**Mean nearest-neighbour distance, density and band gap of crystals of space group P6_3/mmc**

For 11 crystals of space group P6_3/mmc, I ran PW91 calculations in SIESTA 5.4.2 and collected the mean nearest-neighbour distance, density and band gap in the table below. The mean atomic mass is not a calculated result. It follows directly from the chemical formula.

```
crystal  mean nearest-neighbour distance (Å)  density (g/cm³)  band gap (eV)  mean atomic mass (u)
Na3P                                   2.901            1.736            0.4                 24.99
Zr4AlN3                                2.372            6.264            0.0                 54.24
Ti4AlN3                                2.191            4.712            0.0                 32.56
SiO2                                   1.626            1.884            6.0                 20.03
SnO2                                   1.953            2.727            0.7                 50.24
Co                                     2.483            9.003            0.0                 58.93
Ir                                     2.745           21.810            0.0                192.22
Na2S                                   2.860            2.062            1.6                 26.01
Ni2Si                                  2.335            7.329            0.0                 48.49
Si                                     2.379            2.238            0.5                 28.09
NaNbS2                                 2.599            4.089            0.6                 45.00
```

There is a tendency for the density to be lower where the band gap is larger. SnO2 has a larger band gap than Na3P (0.7 eV vs. 0.4 eV), yet the density of SnO2 is higher: 2.727 g/cm³ vs. 1.736 g/cm³. Split the table into the 3 crystals that contain silicon and the others: the mean band gap is 2.2 eV for the first group and 0.4 eV for the second.